In this section we compare 9 crystals that contain hafnium. With PBE in Quantum ESPRESSO, we calculate their minimum direct gap, density and mean nearest-neighbour distance, which the table lists.

| crystal | minimum direct gap (eV) | density (g/cm³) | mean nearest-neighbour distance (Å) |
|---|---|---|---|
| Hf3GeO8 (C2) | 4.52 | 3.655 | 1.86 |
| BaCaHf2O6 (I-42m) | 4.20 | 7.454 | 2.21 |
| Mg2HfSn2O8 (C2/m) | 2.33 | 5.834 | 2.05 |
| Zr2HfTiO8 (P-4m2) | 2.31 | 6.658 | 2.03 |
| HfAlN2F (P-6m2) | 1.90 | 7.112 | 1.94 |
| HfPb4O6 (R-3c) | 1.74 | 9.804 | 2.28 |
| ZrHf2O6 (P-3m1) | 3.70 | 9.136 | 2.20 |
| ZrHf3O8 (P-42m) | 4.57 | 9.171 | 2.07 |
| Zr2HfTiO8 (Amm2) | 2.94 | 6.648 | 2.01 |

As a rule, the table shows a larger mean nearest-neighbour distance for crystals whose density is higher. Compared with Mg2HfSn2O8, HfAlN2F goes against the trend. It has a higher density, 7.112 g/cm³ instead of 5.834 g/cm³, and still its mean nearest-neighbour distance of 1.94 Å is smaller than the 2.05 Å of Mg2HfSn2O8. ZrHf3O8 and BaCaHf2O6 also break the trend. The density of ZrHf3O8 is higher (9.171 g/cm³ versus 7.454 g/cm³), yet ZrHf3O8 has a smaller mean nearest-neighbour distance, 2.07 Å against 2.21 Å.